The table below lists the change in volume per atom, maximum atomic spin moment and distance to the site's neighbours of 15 point defects in crystals that contain cobalt, calculated with PBEsol in VASP 6.6.1.

```
crystal     crystal structure                      defect  change in volume (%)  max. spin moment of an atom (μB)  mean distance to neighbours (Å)
FeCoNiPt                 P2/m                      25% Zn                   0.5                             2.831                            2.599
MnFeCo3Ni3               P4mm                    16.7% Pd                   3.3                             2.751                            2.517
Fe9Co7                  Pm-3m                    5.56% Mn                   0.0                             2.696                            2.433
Fe7CoNi6               P4/mmm                    16.7% Cu                   0.8                             2.518                            2.524
Fe3CoNi2               P4/mmm                    12.5% Zn                   0.3                             2.503                            2.508
Co7Rh3                   P3m1                    14.3% Fe                   0.8                             2.467                            2.525
Fe2CoNi                  Pmmm                    12.5% Ru                   0.2                             2.403                            2.505
Co                        fcc  Pd-doped, cell of 27 atoms                   1.7                             1.660                            2.512
CoNiSi           half-Heusler  Ge-doped, cell of 24 atoms                   0.8                             1.081                            2.334
CoPtO2                   R-3m  Fe-doped, cell of 28 atoms                   0.1                             0.753                            1.894
TiTa2NbCo8               P3m1                    12.5% Al                   2.6                             0.521                            2.371
CoSi                    P2_13                    12.5% Fe                   0.3                             0.363                            2.512
Co3Sn2S2                 R-3m  Sb-doped, cell of 28 atoms                   0.0                             0.345                            2.686
AlCoCu2                  P4mm  Pt-doped, cell of 32 atoms                   1.3                             0.233                            2.668
Al4CoNi3               P4/mmm  Rh-doped, cell of 32 atoms                   1.2                             0.204                            2.513
```

No consistent tendency linking change in volume per atom to maximum atomic spin moment can be made out from these data. In terms of maximum atomic spin moment, FeCoNiPt with 25% Zn comes out on top with 2.831 μB, and Rh-doped Al4CoNi3 at the bottom with 0.204 μB. The 6 crystals that contain iron have a mean maximum atomic spin moment of 2.617 μB. For the remaining crystals it is 0.847 μB.